Calculated ionisation energy, surface energy relative to the bulk and H2, minimum direct gap and electron affinity of films with (11-20) faces

The following table lists 6 films with (11-20) faces together with their ionisation energy, surface energy relative to the bulk and H2, minimum direct gap and electron affinity, values that were obtained from r2SCAN calculations carried out in GPAW.

| crystal | crystal structure | film | ionisation energy (eV) | surface energy against bulk and H2 (J/m²) | minimum direct gap (eV) | electron affinity (eV) |
|---|---|---|---|---|---|---|
| Ge(11-20) | P6_3/mmc | 6.1 Å, H-capped | 5.11 | 0.4 | 2.633 | 2.8 |
| Si5Sn(11-20) | P3m1 | 8.0 Å, H-capped | 4.81 | 0.1 | 1.406 | 3.4 |
| Si3GeSn2(11-20) | P3m1 | 4.1 Å, H-capped | 5.17 | 0.1 | 2.180 | 3.0 |
| SiSn(11-20) | wurtzite | 4.2 Å, H-capped | 5.59 | 0.3 | 3.280 | 2.6 |
| Si(11-20) | R-3 | 7.0 Å, H-capped | 4.98 | 0.1 | 1.679 | 3.5 |
| SiGe(11-20) | P-6m2 | 5.9 Å, H-capped | 5.23 | 0.2 | 2.837 | 3.0 |

The largest electron affinity in the table is found for Si(11-20), namely 3.5 eV, and the smallest for SiSn(11-20), namely 2.6 eV. As a rough tendency, rather than a strict rule, the minimum direct gap is smaller for those crystals whose electron affinity is larger. An exception can be seen in Si(11-20) compared with Si5Sn(11-20), since Si(11-20) has a larger electron affinity (3.5 eV as opposed to 3.4 eV) but a larger minimum direct gap (1.679 eV as opposed to 1.406 eV).